Table of maximum gap near the Fermi level and distance to the site's neighbours for point defects in crystals that contain phosphorus

For 12 point defects in crystals that contain phosphorus I calculated the maximum gap near the Fermi level and distance to the site's neighbours with PBE, running the calculations in CP2K 2026.2. The results are in the table that follows.

```
crystal  crystal structure                      defect  max. gap near the Fermi level (eV)  mean distance to neighbours (Å)
AlInP2                P3m1                    11.1% Zn                               1.354                             2.43
AlGa4P5               Imm2                       20% C                               1.254                             2.06
GaP            zinc blende  Te-doped, cell of 32 atoms                               1.194                             2.69
ZrPI                     –               25% Te, sheet                               1.153                             3.00
Ga5AsP4               Imm2                      10% Si                               1.008                             2.31
Al2AsP                 R3m                    14.3% Sn                               0.999                             2.62
AlP               wurtzite                      25% Sn                               0.796                             2.67
GaInP2                 R3m                    14.3% Zn                               0.613                             2.43
TiCdAsP                R3m                     12.5% O                               0.572                             2.55
Ga3InP4                R3m                     6.25% S                               0.481                             2.51
Al2SbP                 R3m  Si-doped, cell of 28 atoms                               0.373                             2.43
In5SbP4              I-4m2                      20% Mg                               0.243                             2.60
```

I find the largest distance to the site's neighbours for ZrPI with 25% Te, 3.00 Å, and the smallest for AlGa4P5 with 20% C, 2.06 Å. Knowing the maximum gap near the Fermi level of a crystal in this table tells me little about its distance to the site's neighbours. The mean distance to the site's neighbours is 2.40 Å for the 5 crystals that contain gallium and 2.61 Å for all other crystals here.